# Table of calculated transverse speed of sound, band gap and longitudinal speed of sound: crystals of three elements

Using VASP with rVV10, we calculated the transverse speed of sound, band gap and longitudinal speed of sound of 11 crystals of three elements. The table summarizes the values.

```
crystal         structure  transverse speed of sound (km/s)  band gap (eV)  longitudinal speed of sound (km/s)
GeSnTe2            P4/mmm                              2.28            0.0                                 3.8
GeSnS2             P4/mmm                              2.71            0.0                                 4.8
PdSeS              P2_1/c                              1.89            0.0                                 3.5
GeSnSe2            P4/mmm                              2.44            0.0                                 4.2
Mg3BN3             P4/mmm                              4.48            0.2                                 8.3
Ge4SeS3               R3m                              2.33            0.5                                 4.1
BaSiO3   cubic perovskite                              4.33            0.8                                 7.3
SnPbO3   cubic perovskite                              3.05            0.9                                 5.4
BaTiO3   cubic perovskite                              4.28            1.7                                 7.3
PbZrO3   cubic perovskite                              3.18            2.2                                 5.8
HfPbO3   cubic perovskite                              2.97            2.3                                 5.4
```

The longitudinal speed of sound and the transverse speed of sound mostly move in the same direction. A crystal with a higher longitudinal speed of sound usually also has a higher transverse speed of sound. The series GeSnS2 4.8 km/s, GeSnSe2 4.2 km/s, GeSnTe2 3.8 km/s differs only in one element, taken further down the same group each time. Along it, the longitudinal speed of sound decreases steadily. The mean longitudinal speed of sound is 3.9 km/s for the 3 crystals that contain selenium, and 6.0 km/s for all the others. At the upper end of the longitudinal speed of sound values is Mg3BN3, with 8.3 km/s. At the lower end is PdSeS, with 3.5 km/s.